**Results table: electron affinity, ionisation energy and band gap of films with (11-20) faces**

For 10 films with (11-20) faces, the electron affinity, ionisation energy and band gap were calculated in GPAW 26.7.0 at the PBEsol+D3(BJ) level and are listed below. The crystal structures had been relaxed with PBE before these calculations.

```
crystal	crystal structure	film	electron affinity (eV)	ionisation energy (eV)	band gap (eV)
Ca2NF(11-20)	R-3m	7.1 Å	1.96	2.92	0.968
Cs2HF(11-20)	R-3m	6.6 Å	0.78	3.13	2.350
HgZnTe2(11-20)	R3m	6.8 Å	4.07	5.14	1.078
In2AsP(11-20)	R3m	4.3 Å	3.63	5.30	1.670
GaP(11-20)	wurtzite	9.7 Å	3.88	5.46	1.588
GaInP2(11-20)	R3m	4.1 Å	3.71	5.58	1.871
ZnSiN2(11-20)	R3m	4.6 Å	4.61	5.61	1.006
Cd3TeSeS(11-20)	P3m1	8.8 Å	4.35	5.64	1.289
GaAlN2(11-20)	P3m1	6.3 Å	3.72	5.91	2.195
AlH3(11-20)	R-3c	11.2 Å	4.88	6.49	1.605
```

Crystals with a larger electron affinity mostly have a higher ionisation energy as well, though not in every case. One exception: HgZnTe2(11-20) has the larger electron affinity (4.07 eV against 3.71 eV for GaInP2(11-20)), yet its ionisation energy (5.14 eV) is lower than that of GaInP2(11-20) (5.58 eV). The largest electron affinity in the table belongs to AlH3(11-20) (4.88 eV), the smallest to Cs2HF(11-20) (0.78 eV).